**Calculated ionisation energy and minimum direct gap for films with (11-20) faces**

This entry gives ionisation energy and minimum direct gap for 11 films with (11-20) faces. The values come from LDA calculations in CP2K 2026.2. The calculations use structures relaxed beforehand with PBEsol.

```
crystal           crystal structure    film  ionisation energy (eV)  minimum direct gap (eV)
AlInO3(11-20)                   R3c  10.3 Å                    6.96                      1.7
YAlO3(11-20)                   R-3c  10.5 Å                    6.91                      4.0
ZrSiC2(11-20)                  P3m1   6.6 Å                    4.14                      0.2
CdHg2S3(11-20)                 P3m1   4.2 Å                    5.78                      1.5
CdHg4Te5(11-20)                 R3m   9.2 Å                    5.12                      0.9
Zn3CdO4(11-20)                 P3m1   6.6 Å                    6.33                      1.1
Pb5TeSe4(11-20)                R-3m   4.4 Å                    5.06                      1.4
Ga3In2As5(11-20)                R3m   4.1 Å                    5.26                      1.7
MgGeN2(11-20)                   R3m   4.8 Å                    5.33                      0.7
In2CS(11-20)                    R3m   7.6 Å                    5.15                      0.6
PbSbAsO6(11-20)                P312   7.7 Å                    7.45                      2.4
```

Ionisation energy and minimum direct gap tend to rise together. Where the ionisation energy is higher, the minimum direct gap is mostly larger. Compare Zn3CdO4(11-20) with Ga3In2As5(11-20). Zn3CdO4(11-20) has the higher ionisation energy (6.33 eV against 5.26 eV), but its minimum direct gap is smaller (1.1 eV against 1.7 eV). The largest minimum direct gap is that of YAlO3(11-20), at 4.0 eV. The smallest minimum direct gap is that of ZrSiC2(11-20), at 0.2 eV. Mean minimum direct gap: 2.3 eV for the 4 crystals that contain oxygen, 1.0 eV for the rest.